The following table holds calculated values of the mean nearest-neighbour distance and maximum atomic spin moment for 6 crystals that contain zinc. The calculations were done with LDA in VASP 6.6.1.

\begin{tabular}{lrr}
\hline
crystal & mean nearest-neighbour distance (Å) & max. spin moment of an atom (μB) \\
\hline
MgZn2CuO4 (Pm) & 1.9307 & 0.5 \\
Zn4CdCoO6 (R3) & 1.9542 & 2.5 \\
MnZnTe2 (Pnnm) & 2.6941 & 2.7 \\
NdZnSbO (P4/nmm) & 2.4855 & 3.0 \\
MnZnTe2 (P4/mmm) & 2.7762 & 3.7 \\
Sm2YZn4Cd (R-3m) & 2.9512 & 5.4 \\
\hline
\end{tabular}

The mean nearest-neighbour distance ranges from 1.9307 Å for MgZn2CuO4 to 2.9512 Å for Sm2YZn4Cd. The mean nearest-neighbour distance and the maximum atomic spin moment broadly rise together: the crystals with a larger mean nearest-neighbour distance mostly have a larger maximum atomic spin moment. Against this tendency, MnZnTe2 (Pnnm) has a larger mean nearest-neighbour distance than NdZnSbO (2.6941 Å against 2.4855 Å) and still a smaller maximum atomic spin moment (2.7 μB against 3.0 μB). A clear difference in maximum atomic spin moment (0.5 μB against 2.5 μB) is found between MgZn2CuO4 and Zn4CdCoO6, even though their mean nearest-neighbour distances (1.9307 Å and 1.9542 Å) are close.